For 11 crystals that contain aluminium, the formation energy and mean nearest-neighbour distance given below were obtained from MACE-MPA-0 calculations performed with MACE 0.3.16. The mean atomic mass is not a calculated quantity but follows directly from the chemical formula. It should be kept in mind that not all of these crystals are necessarily synthesisable. The calculations do not address this, and some of the structures are purely hypothetical.

| crystal | formation energy (eV/atom) | mean atomic mass (u) | mean nearest-neighbour distance (Å) |
|---|---|---|---|
| TaAlCoAg (F-43m) | 0.04 | 93.68 | 2.69 |
| NbAl2Ir (I-4m2) | −0.49 | 84.77 | 2.74 |
| Al2In3As5 (Imm2) | −0.33 | 77.30 | 2.54 |
| AlGa2InAs4 (P3m1) | −0.34 | 72.62 | 2.51 |
| YAlAs2 (P3m1) | −0.63 | 66.43 | 2.55 |
| AlInSO2 (P1) | −1.82 | 41.17 | 1.97 |
| Li2AlAg (F-43m) | −0.25 | 37.18 | 2.73 |
| TiAl2 (I4_1/amd) | −0.43 | 33.94 | 2.72 |
| GaAlN2 (Pna2_1) | −1.00 | 31.18 | 1.92 |
| Al4Ga4Si3GeO20 (P1) | −2.62 | 26.99 | 1.74 |
| Sc4Al3N7 (R-3m) | −1.59 | 25.63 | 2.15 |

The mean nearest-neighbour distance tends to be larger where the formation energy is higher, although the trend is not strict. Not all crystals follow this pattern. The formation energy is higher for TaAlCoAg (0.04 eV/atom) than for NbAl2Ir (−0.49 eV/atom), whereas the mean nearest-neighbour distance of TaAlCoAg (2.69 Å) is smaller than that of NbAl2Ir (2.74 Å). A further exception is found for Al2In3As5 and TiAl2. Although Al2In3As5 has the higher formation energy (−0.33 eV/atom against −0.43 eV/atom), its mean nearest-neighbour distance is smaller than that of TiAl2 (2.54 Å against 2.72 Å). The mean nearest-neighbour distance ranges from 1.74 Å for Al4Ga4Si3GeO20 to 2.74 Å for NbAl2Ir.